### Calculated mean nearest-neighbour distance and surface energy of films with (10-11) faces

Calculations with MEAM, carried out in LAMMPS, provided the mean nearest-neighbour distance and surface energy of the 12 films with (10-11) faces given in the table.

```
crystal	crystal structure	film	mean nearest-neighbour distance (Å)	surface energy (J/m²)
Zr(10-11)	hcp	14.8 Å	3.119	2.4
Ti(10-11)	hcp	19.8 Å	2.870	2.4
Al(10-11)	hcp	10.9 Å	2.822	0.7
MgAl4(10-11)	R-3m	7.6 Å	2.819	0.8
Rh(10-11)	hcp	10.4 Å	2.681	2.7
CuPt(10-11)	R-3m	6.9 Å	2.565	1.7
NiPd(10-11)	R-3m	7.0 Å	2.523	1.5
Cu4Pt(10-11)	R-3m	9.1 Å	2.510	1.4
Cu(10-11)	hcp	7.9 Å	2.501	1.3
Ni2Cu3(10-11)	R-3m	8.7 Å	2.477	1.6
Ni4Pd(10-11)	R-3m	4.5 Å	2.462	1.8
AlCo(10-11)	R-3m	7.0 Å	2.376	1.3
```

The surface energy does not follow the mean nearest-neighbour distance in any clear way for these crystals. Of the crystals listed, Rh(10-11) has the highest surface energy (2.7 J/m²) and Al(10-11) the lowest surface energy (0.7 J/m²). Averaged over the 3 crystals that contain aluminium, the surface energy is 0.9 J/m². For the other crystals, the average is 1.9 J/m².